Calculated surface energy and work function of films with (001) faces

Below are 16 films with (001) faces. The surface energy and work function in the table come from PBE calculations run in Quantum ESPRESSO 7.5.

<table>
<tr><th>crystal</th><th>crystal structure</th><th>film</th><th>surface energy (J/m²)</th><th>work function (eV)</th></tr>
<tr><td>CaSi(001)</td><td>Cmcm</td><td>7.8 Å</td><td>0.819</td><td>3.4</td></tr>
<tr><td>CoIrSi2(001)</td><td>P2_1</td><td>9.2 Å</td><td>1.509</td><td>4.6</td></tr>
<tr><td>LaBi(001)</td><td>rock salt</td><td>13.3 Å</td><td>0.451</td><td>3.7</td></tr>
<tr><td>Au2Pd(001)</td><td>Cmcm</td><td>6.2 Å</td><td>1.179</td><td>5.2</td></tr>
<tr><td>Fe2MoB4(001)</td><td>Immm</td><td>12.6 Å</td><td>2.355</td><td>4.5</td></tr>
<tr><td>Ge(001)</td><td>Pm-3m</td><td>16.3 Å</td><td>0.366</td><td>4.2</td></tr>
<tr><td>Ta2NbC3(001)</td><td>I4/mmm</td><td>6.7 Å</td><td>1.507</td><td>3.6</td></tr>
<tr><td>HfN(001)</td><td>rock salt</td><td>18.2 Å</td><td>1.450</td><td>2.3</td></tr>
<tr><td>Au(001)</td><td>bcc</td><td>5.0 Å</td><td>1.049</td><td>4.9</td></tr>
<tr><td>CuF2(001)</td><td>P2_1/c</td><td>9.4 Å</td><td>0.535</td><td>7.2</td></tr>
<tr><td>Sr2CuO3(001)</td><td>Immm</td><td>19.1 Å</td><td>0.590</td><td>2.2</td></tr>
<tr><td>TiN(001)</td><td>rock salt</td><td>12.8 Å</td><td>1.227</td><td>2.9</td></tr>
<tr><td>CoGe(001)</td><td>P2_13</td><td>11.6 Å</td><td>1.309</td><td>4.5</td></tr>
<tr><td>ScSb(001)</td><td>rock salt</td><td>8.8 Å</td><td>0.538</td><td>4.1</td></tr>
<tr><td>HfTa2C3(001)</td><td>Immm</td><td>9.6 Å</td><td>3.662</td><td>4.3</td></tr>
<tr><td>NaIn(001)</td><td>Fd-3m</td><td>5.6 Å</td><td>0.416</td><td>3.1</td></tr>
</table>

The surface energy does not follow the work function in any clear way across these crystals.